This table holds density of states near the Fermi level and maximum atomic spin moment of 6 point defects in crystals that contain vanadium, each computed with PBE+D3(BJ) using VASP.

| crystal | crystal structure | defect | DOS within 0.4 eV of the Fermi level (states/eV per atom) | max. spin moment of an atom (μB) |
|---|---|---|---|---|
| VPtTe2Se2 | Pm | As-doped, cell of 24 atoms | 0.47 | 1.14 |
| Ti2VSe2S4 | P3m1 | Cl-doped, cell of 36 atoms | 0.42 | 1.12 |
| VWSeS3 | P3m1 | Cr-doped, cell of 24 atoms | 0.30 | 1.07 |
| V2SeS3 | P3m1 | 16.7% Br | 0.46 | 0.78 |
| VWS4 | P-6m2 | V-on-W antisite, cell of 24 atoms | 0.41 | 0.74 |
| VMoTe2S2 | P-6m2 | 25% Cl | 0.65 | 0.71 |

No clear link between the maximum atomic spin moment and the density of states near the Fermi level is visible here. VMoTe2S2 with 25% Cl has the highest density of states near the Fermi level (0.65 states/eV per atom), Cr-doped VWSeS3 the lowest (0.30 states/eV per atom).